# Table of density of states near the Fermi level and work function for films with (010) faces that contain carbon

Here we collect 9 films with (010) faces that contain carbon and list their density of states near the Fermi level and work function. All values were calculated with PBE, using CP2K 2026.2. Keep in mind that the structures were not relaxed with the same method: the relaxation was done with PBEsol.

| crystal | crystal structure | film | DOS within 0.2 eV of the Fermi level (states/eV per atom) | work function (eV) |
|---|---|---|---|---|
| Hf2TiMoC4(010) | C2/m | 7.9 Å | 0.33 | 3.6 |
| Si4GeC(010) | Imm2 | 5.4 Å | 0.45 | 5.2 |
| Si2Ge3C(010) | Cm | 5.4 Å | 0.39 | 5.0 |
| Hf2Ta3C5(010) | Immm | 9.0 Å | 0.22 | 3.7 |
| Ta2VC3(010) | Immm | 6.5 Å | 0.46 | 3.8 |
| TaWC2(010) | C2/m | 6.2 Å | 0.52 | 4.4 |
| Ti2CN(010) | Pmmn | 8.5 Å | 0.21 | 3.5 |
| Ti2Nb3CN4(010) | Immm | 4.3 Å | 0.55 | 3.0 |
| WMo4C5(010) | Amm2 | 21.7 Å | 0.30 | 3.9 |

Sorting the table by work function does not put the density of states near the Fermi level in any recognisable order. The highest density of states near the Fermi level in the table belongs to Ti2Nb3CN4(010), at 0.55 states/eV per atom, and the lowest to Ti2CN(010), at 0.21 states/eV per atom.